Results for films that contain selenium: electron affinity, ionisation energy and band gap

For 9 films that contain selenium, the electron affinity, ionisation energy and band gap were calculated with revPBE using SIESTA 5.4.2, and the results are given below. A prior relaxation with PBEsol provided the crystal structures for these calculations.

| crystal | crystal structure | film | electron affinity (eV) | ionisation energy (eV) | band gap (eV) |
|---|---|---|---|---|---|
| Zr2SeO3(100) | – | 10 Å, Se at the surface | 4.86 | 5.60 | 0.736 |
| Pb4TeSe3(100) | C2/m | 21.4 Å | 4.24 | 4.91 | 0.664 |
| ZnHgTeSe(11-20) | R3m | 8.6 Å | 3.94 | 5.26 | 1.320 |
| Tl3AsSe3(11-20) | R3m | 9.7 Å | 3.23 | 4.41 | 1.179 |
| Mg6Te5Se(10-10) | P-3m1 | 3.6 Å | 3.63 | 4.23 | 0.602 |
| Cd3TeSeS(11-20) | P3m1 | 6.5 Å | 3.59 | 5.44 | 1.851 |
| Pb5Te3Se2(010) | C2/m | 9.5 Å | 3.49 | 4.36 | 0.867 |
| Si5Se2O8(10-10) | – | 7 Å, Se at the surface | 4.56 | 5.88 | 1.326 |
| HgCdSe2(11-20) | P3m1 | 6.5 Å | 3.86 | 5.59 | 1.732 |

Most crystals with a larger electron affinity also show a higher ionisation energy, although the pattern is not strict. The tendency does not hold for Pb4TeSe3(100) and Cd3TeSeS(11-20). With 4.24 eV against 3.59 eV, Pb4TeSe3(100) leads in electron affinity, while its ionisation energy of 4.91 eV is lower than the 5.44 eV of Cd3TeSeS(11-20). Likewise, Mg6Te5Se(10-10) has a larger electron affinity than Tl3AsSe3(11-20), with 3.63 eV against 3.23 eV, and yet the ionisation energy of Mg6Te5Se(10-10), at 4.23 eV, is lower than the value of 4.41 eV for Tl3AsSe3(11-20).